Lattice parameter c and band gap for crystals of space group C2/c

We calculated the lattice parameter c and band gap of 10 crystals of space group C2/c with optB88-vdW, using SIESTA, and the results are listed below.

| crystal | c (Å) | band gap (eV) |
|---|---|---|
| IrRu2 | 5.133 | 0.000 |
| SbS2 | 6.621 | 0.000 |
| TiGa2O5 | 7.029 | 2.244 |
| SbO2 | 5.451 | 1.803 |
| MgTiO3 | 5.720 | 3.912 |
| LaNbO4 | 5.242 | 3.586 |
| MgSiO3 | 5.376 | 4.576 |
| MgGeO3 | 5.580 | 2.629 |
| RhRu2 | 5.120 | 0.000 |
| BaN2 | 7.296 | 0.000 |

Sorting by band gap does not bring any clear order into lattice parameter c for this set. The 6 crystals that contain oxygen have a mean band gap of 3.125 eV. For the others the mean is 0.000 eV.